Below are the minimum direct gaps of 15 crystals of four elements. They come from r2SCAN+D3(BJ) calculations in the unnamed plane-wave code. We used structures relaxed with PBEsol. Mean atomic masses are taken from the formula alone.

```
crystal      structure  mean atomic mass (u)  minimum direct gap (eV)
Cd7HgTe2Se6       Amm2                107.28                      0.7
Zn7HgTe2Se6       Amm2                 86.70                      1.2
CdSbS2Br          C2/m                 75.64                      2.0
Ga2In3As2P3        R3m                 72.67                      0.5
Mg7HgTe2Se6       Amm2                 68.73                      2.0
Be7HgTe2Se6       Amm2                 62.04                      2.3
Sr4RhSbO8         C2/m                 50.22                      1.2
LiCuBrCl          P3m1                 46.46                      1.8
ScInCu2O4         C2/m                 43.86                      1.6
Sr2ZrTiO6         I4/m                 41.03                      3.2
ScAl2BiO6       P2_1/c                 40.39                      2.2
LuV4AgO12          P-1                 37.70                      1.6
LuScAl2O6       P2_1/c                 36.99                      3.8
LaScAl2O6       P2_1/c                 33.38                      4.2
Mg2SiSnN4          I-4                 31.43                      2.9
```

LaScAl2O6 has the largest minimum direct gap, 4.2 eV. Ga2In3As2P3 has the smallest minimum direct gap, 0.5 eV. A trend links the two properties. When the minimum direct gap is larger, the mean atomic mass is usually lower.

An exception is Be7HgTe2Se6. Its minimum direct gap of 2.3 eV is larger than the 1.6 eV of LuV4AgO12. Its mean atomic mass of 62.04 u is higher than the 37.70 u of LuV4AgO12. Likewise, CdSbS2Br has a larger minimum direct gap than Sr4RhSbO8 (2.0 eV vs. 1.2 eV) but a higher mean atomic mass (75.64 u vs. 50.22 u). On average, the minimum direct gap is 3.4 eV for the 3 crystals that contain aluminium. For the rest, it is 1.8 eV.